The values in the table were not taken from experiment but calculated with r2SCAN in the unnamed code: they gave the isotopically pure lattice thermal conductivity at 300 K and density of 10 crystals of space group R3m.

| crystal | lattice thermal conductivity at 300 K, single isotopes (W/(m K)) | density (g/cm³) |
|---|---|---|
| AlGa2In2P5 | 33.3 | 4.1 |
| Al4CdAs4Se | 15.8 | 4.2 |
| Ga2In5P7 | 29.7 | 4.6 |
| In5SbAs3P | 12.8 | 5.4 |
| In7Sb2As4P | 11.1 | 5.5 |
| In7Sb6As | 10.7 | 5.6 |
| Ga3B2Sb5 | 21.4 | 5.7 |
| CuGeAsTe | 12.6 | 5.7 |
| AlGaIn2N4 | 65.3 | 6.0 |
| Ga2In5N7 | 47.7 | 6.7 |

The density was highest for Ga2In5N7 and lowest for AlGa2In2P5, with values of 6.7 g/cm³ and 4.1 g/cm³. In this table, the isotopically pure lattice thermal conductivity at 300 K and the density showed no clear relation to each other. The 3 crystals that contain aluminium had a mean density of 4.8 g/cm³, against 5.6 g/cm³ for the rest.